# Crystals of space group Pmm2: densities of states near the Fermi level

The densities of states near the Fermi level of 12 crystals of space group Pmm2 in this table come from r2SCAN calculations in GPAW 26.7.0. The structures used here are PBEsol relaxations. The atomic mass column is taken from the chemical formula alone.

```
crystal     DOS within 0.2 eV of the Fermi level (states/eV per atom)  mean atomic mass (u)
GeSn2Pb                                                         0.101                 129.3
BePbSeS                                                         0.039                  81.8
Ag6SiSb                                                         0.231                  99.6
Zr3Nb3Ga2                                                       1.143                  86.5
Sr2Cu2SiGe                                                      0.535                  67.2
CrMoC2                                                          0.263                  43.0
AlNiCuRh                                                        0.809                  63.0
HfTi                                                            0.782                 113.2
BaZrNbPbO6                                                      0.297                  62.5
Sr2Au2SiGe                                                      0.484                 111.6
TaNbP2                                                          0.158                  84.0
NbV2WSi4                                                        0.516                  61.4
```

Sorting by the mean atomic mass leaves the density of states near the Fermi level without a clear pattern. AlNiCuRh and BaZrNbPbO6 match in mean atomic mass (63.0 u against 62.5 u) but not in density of states near the Fermi level (0.809 states/eV per atom against 0.297 states/eV per atom). Split by whether they contain lead, the crystals give mean density of states near the Fermi level values of 0.146 states/eV per atom (3 crystals) and 0.547 states/eV per atom (the rest). Of all crystals here, Zr3Nb3Ga2 has the highest density of states near the Fermi level and BePbSeS the lowest. These results say nothing about whether every listed crystal can be made, and some have never existed outside of paper.